# Band gaps across crystals that contain antimony

The table lists the band gaps of 10 crystals that contain antimony, calculated with PBEsol in Quantum ESPRESSO. The formula alone fixes the mean atomic mass, so it is not a calculated result.

```
crystal	mean atomic mass (u)	band gap (eV)
B4SbAs2P (R3m)	43	0.342
LaIn2SbO6 (P-3m1)	59	0.799
Al2Ga4SbAs5 (Cm)	69	0.152
Al2Ga3Sb3As2 (Cm)	78	0.309
Al5In3Sb8 (P3m1)	91	0.290
In7SbAs5P (R3m)	95	0.000
In3Sb2As (I-4m2)	110	0.000
CdSb (rock salt)	117	0.000
AuSbAsI (R3m)	130	0.000
MgReBiSb (I4/mmm)	135	0.000
```

The table shows a tendency for the mean atomic mass to decrease as the band gap increases. Compare LaIn2SbO6 with B4SbAs2P: LaIn2SbO6 has the larger band gap (0.799 eV versus 0.342 eV) but the higher mean atomic mass (59 u versus 43 u).

The band gaps here come from PBEsol, which usually gives smaller values than experiment.